**Table of minimum direct gap, ionisation energy and electron affinity for films that contain oxygen**

The table below lists the minimum direct gap, ionisation energy and electron affinity of 17 films that contain oxygen, calculated with r2SCAN in VASP 6.6.1. The calculations start from structures previously relaxed with PBE.

```
crystal          crystal structure                     film  minimum direct gap (eV)  ionisation energy (eV)  electron affinity (eV)
ZrGeO4(100)                   Cmmm                   13.2 Å                     1.54                    8.11                    6.58
SrSb2O6(11-20)               P-31m                   10.7 Å                     2.45                    7.48                    5.03
TaAlO4(001)                   C2/m                   12.4 Å                     4.43                    7.16                    2.84
AgIO4(110)                   I-42m                   14.7 Å                     0.77                    6.94                    6.43
Si2SeO3(0001)                    –   7 Å, Se at the surface                     2.79                    6.74                    3.95
BaMgC2O6(11-20)               R-3m                    7.6 Å                     4.40                    6.73                    2.36
TaNbO5(010)                     Cm                    9.6 Å                     2.52                    6.51                    4.03
Ti3Se2O4(001)                    –   7 Å, Se at the surface                     0.82                    6.43                    5.61
La2WO6(11-20)                  R-3                   12.8 Å                     3.29                    6.03                    2.74
TiWO4(001)                  P2_1/c                    5.0 Å                     0.57                    4.99                    4.43
LiO(11-20)                P6_3/mmc                    7.9 Å                     2.45                    4.84                    2.40
CuBiSeO(100)                P4/nmm                    7.9 Å                     0.72                    4.40                    3.71
HfO2(010)                   P2_1/c                    5.2 Å                     2.41                    4.06                    1.65
NaAgO(110)            half-Heusler                    6.0 Å                     0.62                    3.93                    3.31
La4Y2O9(100)                  C2/m                   13.5 Å                     2.50                    3.93                    1.84
Ba2Sr3O5(001)                    –  13 Å, Ba at the surface                     1.90                    2.32                    0.70
Lu2O3(10-11)                 P-3m1                   10.9 Å                     0.21                    1.98                    1.77
```

Of the crystals listed, ZrGeO4(100) has the largest electron affinity, at 6.58 eV, and Ba2Sr3O5(001) has the smallest, at 0.70 eV. Across the table, the ionisation energy is usually higher where the electron affinity is larger. Against this tendency, the ionisation energy of Ti3Se2O4(001) is lower than that of TaAlO4(001), 6.43 eV as opposed to 7.16 eV, even though Ti3Se2O4(001) has the larger electron affinity of the two (5.61 eV as opposed to 2.84 eV).